Below are calculated net spin moments per atom for 14 crystals that contain vanadium. Method: LDA, program: CP2K. All structures come from an earlier relaxation with PBE+D3(BJ). The mean atomic mass column isn't a calculated result. It follows directly from the formula.

```
crystal           net moment per atom (μB)  mean atomic mass (u)
VTeSe (P3m1)                         0.194                    86
VAlAs2I2 (Cm)                        0.000                    80
VSn3S8 (P-3m1)                       0.091                    55
VInP2Cl2 (Pm)                        0.333                    50
V2AsPS6 (Cm)                         0.400                    40
ZrVTe2Se2 (Pm)                       0.207                    93
VSnSeS3 (P2_1/m)                     0.120                    57
VMoTeS3 (P3m1)                       0.078                    62
VSnSe4 (C2/m)                        0.109                    81
VSnS4 (P-3m1)                        0.174                    50
VSe2 (P6_3/mmc)                      0.250                    70
VTeSe (P-3m1)                        0.289                    86
V2Mo2TeS7 (P3m1)                     0.000                    54
VMoSe2S2 (P3m1)                      0.102                    61
```

Splitting the table: 3 crystals contain molybdenum, and their mean net spin moment per atom is 0.060 μB, against 0.197 μB for the remaining ones. Net spin moment per atom and mean atomic mass show no clear connection in this set of crystals.